Films that contain germanium and their electron affinity, ionisation energy and minimum direct gap

The table lists the electron affinity, ionisation energy and minimum direct gap of 11 films that contain germanium. All values were calculated with WC in GPAW. Before these calculations, the structures were relaxed with a different method, r2SCAN.

<table>
<tr><th>crystal</th><th>crystal structure</th><th>film</th><th>electron affinity (eV)</th><th>ionisation energy (eV)</th><th>minimum direct gap (eV)</th></tr>
<tr><td>Al2SiGeO7(010)</td><td>Cm</td><td>7.8 Å</td><td>4.4</td><td>7.345</td><td>3.014</td></tr>
<tr><td>ZrGeO4(010)</td><td>P2_1/c</td><td>4.7 Å</td><td>4.6</td><td>7.493</td><td>2.925</td></tr>
<tr><td>SiGeO4(100)</td><td>Cmmm</td><td>12.3 Å</td><td>5.2</td><td>8.007</td><td>2.779</td></tr>
<tr><td>GeO2(0001)</td><td>P3_221</td><td>5.7 Å</td><td>5.9</td><td>8.108</td><td>2.240</td></tr>
<tr><td>MgGeO3(001)</td><td>Pnma</td><td>7.4 Å</td><td>4.8</td><td>6.681</td><td>1.869</td></tr>
<tr><td>TiGeO4(010)</td><td>Cmmm</td><td>13.0 Å</td><td>6.4</td><td>7.747</td><td>1.313</td></tr>
<tr><td>GeSnTeSe(11-20)</td><td>R3m</td><td>4.2 Å</td><td>3.9</td><td>4.769</td><td>1.270</td></tr>
<tr><td>SiGe(100)</td><td>Ama2</td><td>9.8 Å, H-capped</td><td>3.4</td><td>4.375</td><td>0.989</td></tr>
<tr><td>Ge2BiSbTe5(010)</td><td>Cm</td><td>12.1 Å</td><td>3.9</td><td>4.540</td><td>0.694</td></tr>
<tr><td>Mg2Ge(111)</td><td>antifluorite</td><td>11.0 Å</td><td>2.8</td><td>3.255</td><td>0.693</td></tr>
<tr><td>Si4GeSn(010)</td><td>Imm2</td><td>12.0 Å, H-capped</td><td>3.7</td><td>4.102</td><td>0.401</td></tr>
</table>

The ionisation energy and the electron affinity tend to rise together. A higher ionisation energy usually goes with a larger electron affinity. An exception is Al2SiGeO7(010). Its ionisation energy of 7.345 eV is higher than the 6.681 eV of MgGeO3(001). Its electron affinity of 4.4 eV is smaller than the 4.8 eV of MgGeO3(001).

Of all crystals here, TiGeO4(010) has the largest electron affinity, with 6.4 eV. At the other end is Mg2Ge(111), with 2.8 eV. A mean electron affinity of 5.2 eV holds for the 6 crystals that contain oxygen. The other crystals have a mean electron affinity of 3.5 eV.